Below are 7 point defects in crystals that contain copper. For each one the table gives the maximum atomic spin moment and density of states near the Fermi level, as calculated with r2SCAN+rVV10 in the unnamed plane-wave code.

| crystal | crystal structure | defect | max. spin moment of an atom (μB) | DOS within 0.4 eV of the Fermi level (states/eV per atom) |
|---|---|---|---|---|
| CoNiCu2 | Cm | Al-doped, cell of 24 atoms | 2.0 | 0.66 |
| Co3CuN | Pm-3m | C-doped, cell of 40 atoms | 1.6 | 0.52 |
| Al3NiCuPt | R3m | Fe-doped, cell of 24 atoms | 3.2 | 0.46 |
| Cu | fcc | 6.25% V | 2.1 | 0.38 |
| CuRh2Si | Heusler | Mn-doped, cell of 32 atoms | 3.9 | 0.37 |
| CuAu | P4/mmm | Mn-doped, cell of 32 atoms | 4.2 | 0.28 |
| Cu2AgSn | P2_1/m | 6.25% Fe | 2.8 | 0.27 |

Crystals with a larger maximum atomic spin moment tend to have a lower density of states near the Fermi level, though there are exceptions. Exceptions exist. For Mn-doped CuRh2Si, the maximum atomic spin moment is 3.9 μB and the density of states near the Fermi level 0.37 states/eV per atom, for Cu2AgSn with 6.25% Fe they are 2.8 μB and 0.27 states/eV per atom, so the maximum atomic spin moment of Mn-doped CuRh2Si is larger while its density of states near the Fermi level is higher.